**Table of elastic constant C11, elastic constant C12, volume per atom and Poisson's ratio for crystals that contain zirconium**

The following table holds calculated values. It gives the elastic constant C11, elastic constant C12, volume per atom and Poisson's ratio for 11 crystals that contain zirconium. The calculations used PET-OMat-S in UPET. A calculated result does not prove that a crystal can be made. Some of these crystals exist only on paper.

\begin{tabular}{lrrrr}
\hline
crystal & C11 (GPa) & C12 (GPa) & volume per atom (Å³) & Poisson's ratio \\
\hline
ZrTaSi2 (P4/mmm) & 200.10 & 159 & 18.224 & 0.326 \\
Zr2Nb2MoC5 (R-3m) & 454.18 & 150 & 11.819 & 0.248 \\
Zr2TiTaN4 (P4/mmm) & 536.92 & 135 & 11.211 & 0.292 \\
ZrNbC2 (P-3m1) & 458.07 & 133 & 12.192 & 0.228 \\
Zr2Hf2CN3 (R-3m) & 422.75 & 131 & 12.151 & 0.241 \\
ZrMn6Al3As3 (P-6m2) & 284.87 & 95 & 14.227 & 0.219 \\
Zr2Pd (I4/mmm) & 179.13 & 92 & 20.133 & 0.342 \\
ZrTiVC2 (R3m) & 344.85 & 89 & 12.608 & 0.322 \\
ZrGe5Pb4 (I-4) & 44.08 & 38 & 32.824 & 0.436 \\
BaSc2Zr (P-6m2) & 68.73 & 34 & 29.318 & 0.360 \\
Cs2ZrZn3F12 (R-3m) & 71.27 & 32 & 17.912 & 0.290 \\
\hline
\end{tabular}

Among these crystals, the Poisson's ratio is highest for ZrGe5Pb4 (0.436). It is lowest for ZrMn6Al3As3 (0.219). As a rule, a larger volume per atom goes with a higher Poisson's ratio in this table. Compare ZrMn6Al3As3 with Zr2TiTaN4. The volume per atom is larger for ZrMn6Al3As3 (14.227 Å³ against 11.211 Å³). The Poisson's ratio is lower for ZrMn6Al3As3 (0.219 against 0.292). This runs against the tendency. Of the crystals in the table, 4 contain carbon. For these, the Poisson's ratio averages 0.260. For the rest, it averages 0.324.